### Calculated formation energy and mean nearest-neighbour distance of crystals of space group Cm

The table below lists the formation energy and mean nearest-neighbour distance I have calculated so far for 15 crystals of space group Cm, using PBEsol in GPAW. The mean atomic mass in the table is not a calculated result. It follows directly from the formula of each crystal.

| crystal | formation energy (eV/atom) | mean nearest-neighbour distance (Å) | mean atomic mass (u) |
|---|---|---|---|
| Si7GeC6 | 0.453 | 1.84 | 24.4 |
| TiSiGeN4 | -0.791 | 1.87 | 29.2 |
| FeCo2NiB2 | -0.293 | 2.11 | 42.3 |
| Si4Ge2Sn3C5 | 0.378 | 2.04 | 48.1 |
| YScIn2N4 | -0.873 | 2.28 | 52.4 |
| Li2GeSe3 | -0.643 | 2.35 | 53.9 |
| Ta3Si3C5 | 0.057 | 1.93 | 62.5 |
| Ge9C | 0.209 | 2.28 | 66.6 |
| Ga5SbAs4 | -0.260 | 2.48 | 77.0 |
| Ge5Te3S2 | -0.162 | 2.63 | 81.0 |
| Ge2Sn3C | 0.452 | 2.38 | 85.6 |
| HfW3Si6Ge2 | -0.342 | 2.63 | 87.0 |
| Ga5InSb3As3 | -0.168 | 2.53 | 87.8 |
| Ge3Sn2Te4Se | -0.184 | 2.81 | 104.5 |
| GePb2C | 0.948 | 2.41 | 124.8 |

The values of formation energy do not follow the mean atomic mass in any obvious way. Averaged over the 6 crystals that contain carbon, the formation energy is 0.416 eV/atom. For the rest it is -0.413 eV/atom. Among these results, YScIn2N4 has the lowest formation energy (-0.873 eV/atom) and GePb2C the highest formation energy (0.948 eV/atom).